For 13 films with (100) faces, the density of states near the Fermi level, work function and net spin moment per atom listed here come from calculations with PBE, carried out in SIESTA 5.4.2. The crystal structures used here had previously been brought to equilibrium with PBEsol.

```
crystal          crystal structure    film  DOS within 0.2 eV of the Fermi level (states/eV per atom)  work function (eV)  net moment per atom (μB)
FeCo(100)                     Cmmm   8.3 Å                                                        1.0                3.67                     2.235
Fe3Co2Ni(100)                 Cmmm   7.6 Å                                                        0.9                4.43                     2.104
Fe5Ni2(100)                   C2/m  12.2 Å                                                        1.0                4.23                     2.021
Co6Ir(100)                    C2/m   8.2 Å                                                        1.1                4.33                     1.521
Co2PtIr(100)                 I-4m2   7.3 Å                                                        1.5                4.69                     1.070
FeNi2Pd2Pt(100)                 C2   8.7 Å                                                        1.1                5.02                     0.905
CaMnBi2(100)                P4/nmm   9.0 Å                                                        0.6                3.32                     0.763
MoO2(100)                   rutile   4.6 Å                                                        0.7                4.21                     0.379
VO2(100)                    rutile   4.5 Å                                                        0.4                5.29                     0.333
TaVO4(100)                    Cmmm  13.1 Å                                                        0.4                4.23                     0.308
NbVO4(100)                   I-4m2   5.8 Å                                                        0.3                3.91                     0.251
TiVO4(100)                    Cmmm  12.9 Å                                                        0.3                5.64                     0.167
CoRuSi2(100)                  P2_1  13.7 Å                                                        0.5                4.30                     0.064
```

At one end of the range stands FeCo(100), whose net spin moment per atom of 2.235 μB is the largest here. At the other end is CoRuSi2(100), with 0.064 μB. In most cases, the crystals with the higher density of states near the Fermi level are also the ones with the larger net spin moment per atom. The trend does not always hold. Co2PtIr(100) has a higher density of states near the Fermi level than FeCo(100) (1.5 states/eV per atom against 1.0 states/eV per atom), yet its net spin moment per atom is smaller: 1.070 μB compared with 2.235 μB. Another counterexample comes from FeNi2Pd2Pt(100) and Fe3Co2Ni(100). Although FeNi2Pd2Pt(100) has a higher density of states near the Fermi level (1.1 states/eV per atom versus 0.9 states/eV per atom), its net spin moment per atom is smaller than that of Fe3Co2Ni(100), at 0.905 μB against 2.104 μB. A mean net spin moment per atom of 1.816 μB for the 4 crystals that contain iron stands against 0.540 μB for all the others.